# Data set of crystals of space group P2_1/m with formation energy and maximum atomic spin moment

With PBE+U in VASP 6.6.1, the formation energy and maximum atomic spin moment were calculated for 11 crystals of space group P2_1/m. The table collects the results.

| crystal | formation energy (eV/atom) | max. spin moment of an atom (μB) |
|---|---|---|
| Cs3LaV2O8 | −2.72 | 0.0 |
| K2LaV2O7 | −2.73 | 1.0 |
| V2NiPb2O8 | −1.96 | 1.8 |
| Sr2CrAs2O9 | −2.40 | 2.2 |
| CrSnO3 | −1.97 | 3.0 |
| Mn2FePb2O8 | −1.46 | 3.7 |
| FeReF7 | −2.43 | 3.8 |
| KMnBeF6 | −3.10 | 3.9 |
| Ca2MnCr3O9 | −2.40 | 4.1 |
| VMn2Pb2O8 | −1.80 | 4.5 |
| KGdBeF6 | −3.88 | 6.8 |

As far as this table goes, formation energy does not follow maximum atomic spin moment in any clear way.